## Computed effective electron mass and minimum direct gap in crystals that contain oxygen

The values in this table were calculated, not taken from elsewhere: effective electron mass and minimum direct gap for 14 crystals that contain oxygen, from revPBE runs in VASP 6.6.1. I used structures that had been relaxed beforehand with PBEsol.

\begin{tabular}{lrr}
\hline
crystal & electron mass (mₑ) & minimum direct gap (eV) \\
\hline
KYPdO3 (Imm2) & 0.49 & 0.951 \\
In2O3 (R-3c) & 0.17 & 1.363 \\
GeSn3O8 (P2) & 0.18 & 1.388 \\
GaInO3 (Cm) & 0.19 & 1.394 \\
AlCuC2O6 (R-3) & 1.21 & 1.410 \\
KAuRe2O8 (I-4) & 0.72 & 1.422 \\
Sc2GaInO6 (R3) & 0.40 & 3.600 \\
BaSrZr2O6 (Imm2) & 0.68 & 3.691 \\
SrCaHf2O6 (P4/mmm) & 0.50 & 4.103 \\
Zr3GeO8 (P-43m) & 2.21 & 4.199 \\
Sc2SiGeO7 (Cm) & 2.40 & 4.723 \\
LaAlSi2O7 (C2) & 0.52 & 4.888 \\
LaLuSi2O7 (C2) & 0.57 & 4.945 \\
LaScSi2O7 (C2) & 2.47 & 5.015 \\
\hline
\end{tabular}

There was a general tendency for a larger minimum direct gap to go with a larger effective electron mass. One exception was SrCaHf2O6: its minimum direct gap was larger than that of AlCuC2O6 (4.103 eV against 1.410 eV), yet its effective electron mass was smaller (0.50 mₑ against 1.21 mₑ). The 3 crystals that contain scandium had a mean effective electron mass of 1.76 mₑ, against 0.68 mₑ for the rest.